Calculated Fermi velocity, phonon-limited resistivity at 300 K and formation energy of crystals that contain aluminium

Below you will find 13 crystals that contain aluminium. Their Fermi velocity, phonon-limited resistivity at 300 K and formation energy were computed with r2SCAN in the unnamed code.

```
crystal,structure,mean Fermi velocity (×10⁵ m/s),resistivity from phonons at 300 K (μΩ cm),formation energy (eV/atom)
HfAl3,Cu3Au type,8.499,8.2,-0.4121
LaAlGa,P-6m2,4.923,42.6,-0.6958
BaAlSi,P-6m2,4.734,76.3,-0.4703
SrAlSi,P-6m2,6.009,54.7,-0.4699
AlRu,WC type,7.095,3.9,-0.5149
La2AlSi,Amm2,2.653,85.6,-0.6560
NbAlCuAg,P4mm,6.585,10.7,-0.1159
HfAlC2,P-6m2,4.127,32.1,-0.1451
AlCu2Ru,F-43m,5.357,8.3,-0.1794
TiAlC2,R-3m,4.860,14.4,-0.2375
Hf2AlC,R-3m,6.052,17.3,-0.7604
TiTaAlW,P4mm,2.994,49.3,-0.2493
AlNi,WC type,6.477,4.6,-0.4629
```

Crystals with a higher phonon-limited resistivity at 300 K tend to have a lower Fermi velocity, though not in every case. An example that breaks the pattern: SrAlSi (phonon-limited resistivity at 300 K 54.7 μΩ cm, Fermi velocity 6.009 ×10⁵ m/s) and HfAlC2 (phonon-limited resistivity at 300 K 32.1 μΩ cm, Fermi velocity 4.127 ×10⁵ m/s). Although the phonon-limited resistivity at 300 K of SrAlSi is higher, its Fermi velocity is higher. The phonon-limited resistivity at 300 K of HfAl3 (8.2 μΩ cm) is very close to that of AlCu2Ru (8.3 μΩ cm). Their Fermi velocity, 8.499 ×10⁵ m/s and 5.357 ×10⁵ m/s, is clearly different. The highest phonon-limited resistivity at 300 K in the table belongs to La2AlSi (85.6 μΩ cm). The lowest phonon-limited resistivity at 300 K belongs to AlRu (3.9 μΩ cm). The mean phonon-limited resistivity at 300 K is 72.2 μΩ cm for the 3 crystals that contain silicon and 19.1 μΩ cm for all others.